## Density, volume per atom and formation energy across crystals that contain platinum

For 12 crystals that contain platinum, we calculated the density, volume per atom and formation energy. The calculations used PBEsol and were carried out in the unnamed plane-wave code. The calculations did not produce the mean atomic mass. It follows from the formula of each crystal.

```
crystal       structure  density (g/cm³)  volume per atom (Å³)  mean atomic mass (u)  formation energy (eV/atom)
BaPt4O8            R-3m              8.3                  16.1                  80.4                      -0.788
Fe4Pt            I4/mmm             11.5                  12.1                  83.7                      -0.020
CrPt3Si4             R3             11.5                  13.5                  93.7                      -0.471
Ni8PtRu3           C2/m             11.6                  11.6                  80.7                       0.142
LuPt2Si2         I4/mmm             12.5                  16.5                 124.3                      -1.005
CoNi5Pt2           Immm             13.1                  11.8                  92.8                      -0.023
SrPt2       cubic Laves             13.6                  19.4                 159.3                      -0.842
Ni2Pt              Immm             14.3                  12.1                 104.2                      -0.061
Fe2CoPt2           I4mm             14.5                  12.9                 112.2                      -0.111
CoNiPd2Pt2         P4mm             14.8                  13.5                 120.1                      -0.044
Pd2Pt              Cmcm             15.4                  14.7                 136.0                      -0.023
FeCoPt6            P4mm             18.8                  14.2                 160.7                      -0.110
```

The volume per atom spans a range from 11.6 Å³ for Ni8PtRu3 to 19.4 Å³ for SrPt2. Look down the table, and a pattern appears. A higher formation energy generally goes with a smaller volume per atom. Pd2Pt and Fe2CoPt2 break the pattern. The formation energy of Pd2Pt, -0.023 eV/atom, is higher than the -0.111 eV/atom of Fe2CoPt2. Even so, its volume per atom is larger: 14.7 Å³ against 12.9 Å³. On average, the volume per atom is 12.2 Å³ for the 4 crystals that contain nickel. For the rest, it is 14.9 Å³.